Band gaps of crystals that contain aluminium

Calculated values (LDA, the unnamed code) of the band gaps are listed for 12 crystals that contain aluminium. The column of mean atomic mass is derived from the formula alone.

```
crystal      structure  mean atomic mass (u)  band gap (eV)
AlOOH           Pmn2_1                 15.00           6.44
AlPO4           P6_3mc                 20.33           5.33
Al2O3             Cmcm                 20.39           4.87
Al2O3             Pbcn                 20.39           5.89
Al4C3             R-3m                 20.57           1.31
SrLiAl3N4          P-1                 25.73           2.84
Al2Cu           P4/mmm                 39.17           0.00
Sc3Al       Cu3Au type                 40.46           0.00
AlAs       zinc blende                 50.95           1.32
Nb3Al            Pm-3n                 76.43           0.00
IrAl         CsCl type                109.60           0.00
AlPt         CsCl type                111.03           0.00
```

Mean atomic mass and band gap mostly run opposite: a higher mean atomic mass usually means a smaller band gap. AlAs and Al2Cu go against this. AlAs has the higher mean atomic mass (50.95 u against 39.17 u), yet its band gap is larger: 1.32 eV against 0.00 eV.

For the 4 crystals that contain oxygen, the band gap averages 5.63 eV. For the remaining crystals it averages 0.68 eV. Al2O3 (Pbcn) and Al4C3: mean atomic mass 20.39 u and 20.57 u, band gap 5.89 eV and 1.31 eV. Almost equal in the one, clearly apart in the other.